**Crystals that contain oxygen, calculated minimum direct gaps**

Below are minimum direct gaps for 10 crystals that contain oxygen. These are calculated values, obtained with r2SCAN in VASP 6.6.1. All structures had first been relaxed using PBE. The atomic mass column is taken from the formula. It was not calculated.

```
crystal             mean atomic mass (u)  minimum direct gap (eV)
LaSc2BiO6 (I-42m)                  53.38                     2.54
KAgH2O2 (Pm)                       30.16                     1.46
Li2TiZnO4 (P-6m2)                  23.89                     1.05
ZrHf2O6 (Immm)                     60.47                     4.01
Na2TeO (P31m)                      47.39                     1.21
Ta2Zn2O7 (C2/m)                    54.97                     4.02
Sr2ZrHfO6 (P4/mmm)                 54.09                     4.09
Hf3SnO8 (P-43m)                    65.18                     4.44
MgZnO2 (P-6m2)                     30.42                     2.42
La3YO6 (P3m1)                      60.16                     4.42
```

In most cases, the crystal with the higher mean atomic mass also has the larger minimum direct gap. An exception: ZrHf2O6 has a higher mean atomic mass than Sr2ZrHfO6 (60.47 u against 54.09 u), yet its minimum direct gap of 4.01 eV is smaller than the 4.09 eV of Sr2ZrHfO6.